Table of computed elastic constant C11 and Young's modulus for crystals of space group R3m that contain copper

Below we give the elastic constant C11 and Young's modulus for 15 crystals of space group R3m that contain copper, as calculated with MACE-MPA-0 in MACE. The mean atomic mass column reflects the composition only and is not a result of the calculations.

```
crystal     C11 (GPa)  mean atomic mass (u)  Young's modulus (GPa)
CuGeBiSe           74                   106                  40.07
Cu3AgPt           237                    99                 134.95
MgCuO2            186                    30                  85.53
CuGeSbSe           80                    84                  51.83
Cu4SiP10          127                    39                  92.30
Zn6CuO7           193                    41                  96.28
CoNi2Cu           338                    60                 222.19
YCuSeO            165                    62                  56.29
Ti2CoCuSb2        197                    77                 146.62
Cu2BiCl            52                    93                  31.88
Co2NiCu           326                    60                 224.66
CuGeAsSe           86                    73                  56.43
Cu5Se2S3           94                    57                  52.35
CuTeCN             42                    54                  31.82
Cu4PbP10          114                    51                  71.36
```

CoNi2Cu has the highest elastic constant C11 in the table (338 GPa), and CuTeCN has the lowest elastic constant C11 (42 GPa). The elastic constant C11 and the Young's modulus follow a common trend: where the elastic constant C11 is higher, the Young's modulus is usually higher too. One exception is YCuSeO: its elastic constant C11 is higher than that of Cu4PbP10 (165 GPa against 114 GPa), yet its Young's modulus is lower (56.29 GPa against 71.36 GPa). Averaged over the 3 crystals that contain cobalt, the elastic constant C11 is 287 GPa. The other crystals give a mean of 121 GPa.